In this exercise we look at 12 crystals that contain barium. For each one, the volume per atom, bulk modulus and density were calculated with PBE, using VASP.

| crystal | structure | volume per atom (Å³) | bulk modulus (GPa) | density (g/cm³) |
|---|---|---|---|---|
| BaSc2B2O7 | R32 | 18.078 | 68.79 | 2.762 |
| CsBaBr2Cl | P4/mmm | 48.774 | 15.26 | 3.170 |
| Ba3SiSe | Pm-3m | 46.478 | 21.91 | 3.709 |
| BaIn2SbP | P6_3mc | 33.064 | 37.13 | 5.220 |
| BaSr2Ti3O9 | P-3m1 | 12.542 | 166.99 | 5.297 |
| BaIn2As2 | P6_3/mmc | 31.401 | 40.92 | 5.466 |
| BaZnSbF | P4/nmm | 24.702 | 41.49 | 5.772 |
| Ba2InBi | Amm2 | 42.248 | 24.97 | 5.880 |
| Ba2LaSbO6 | Fm-3m | 16.695 | 118.57 | 6.279 |
| Ba2TiSnO6 | P4/mmm | 13.785 | 146.56 | 6.471 |
| Ba2YbSbO6 | Fm-3m | 15.068 | 134.70 | 7.334 |
| BaTaO3 | cubic perovskite | 14.082 | 178.26 | 8.638 |

In most rows, the bulk modulus is lower when the volume per atom is larger. This is a tendency rather than a strict rule. Compare BaTaO3 and BaSr2Ti3O9. BaTaO3 has the larger volume per atom, 14.082 Å³ against 12.542 Å³. But its bulk modulus, 178.26 GPa, is higher than the 166.99 GPa of BaSr2Ti3O9. The 6 crystals that contain oxygen have a mean volume per atom of 15.042 Å³. For the others, the mean is 37.778 Å³. Reading down the volume per atom column, CsBaBr2Cl has the largest value at 48.774 Å³, and BaSr2Ti3O9 has the smallest at 12.542 Å³.